We calculated lattice parameter a, lattice parameter b and density for 6 crystals of space group Pmmm that contain platinum with PBEsol in CP2K 2026.2, and the results are collected in the table below. The average atomic mass needs no calculation of this kind, since the formula fixes it.

```
crystal,a (Å),mean atomic mass (u),b (Å),density (g/cm³)
Pt3PbS4,3.459,115.09,3.56,9.101
AlFePtRh,3.403,95.20,4.00,11.605
Fe2NiPt,2.625,91.37,3.62,12.328
Ti4Al7Pt,3.887,47.95,3.94,5.134
PtGe3S4,3.727,67.65,5.27,6.178
NiCu7Ag2Pt2,3.623,92.45,3.82,11.832
```

- Sorting by lattice parameter a mostly sorts by density in reverse: crystals with a larger lattice parameter a generally show a lower density.
- NiCu7Ag2Pt2 and Pt3PbS4 are a case where it does not hold. NiCu7Ag2Pt2 has 3.623 Å for lattice parameter a and Pt3PbS4 has 3.459 Å, yet the density of NiCu7Ag2Pt2 is higher, at 11.832 g/cm³ against 9.101 g/cm³.
- Of all the crystals listed, Ti4Al7Pt has the largest lattice parameter a (3.887 Å) and Fe2NiPt the smallest (2.625 Å).